# Computed band gaps for a set of crystals that contain oxygen

For 8 crystals that contain oxygen, the band gaps given below were obtained from PBEsol0 calculations performed with PySCF. The structures entering these calculations had been optimized with PBEsol. The mean atomic mass is not a calculated quantity but follows directly from the chemical formula.

```
crystal                    mean atomic mass (u)  band gap (eV)
HfO2 (I4_1/amd)                              70          6.810
PbTiO3 (cubic perovskite)                    61          3.375
SnO2 (I4_1/amd)                              50          3.653
BaTiO3 (cubic perovskite)                    47          3.832
HfSiO4 (F-43m)                               45          7.107
ZnO (zinc blende)                            41          2.551
ScGaCu2O4 (P-3m1)                            38          2.745
CuScO2 (P6_3/mmc)                            35          4.057
```

Within this set, the mean atomic mass does not vary in any consistent way with the band gap. Of all entries, HfSiO4 shows the largest band gap, 7.107 eV, and ZnO the smallest, 2.551 eV.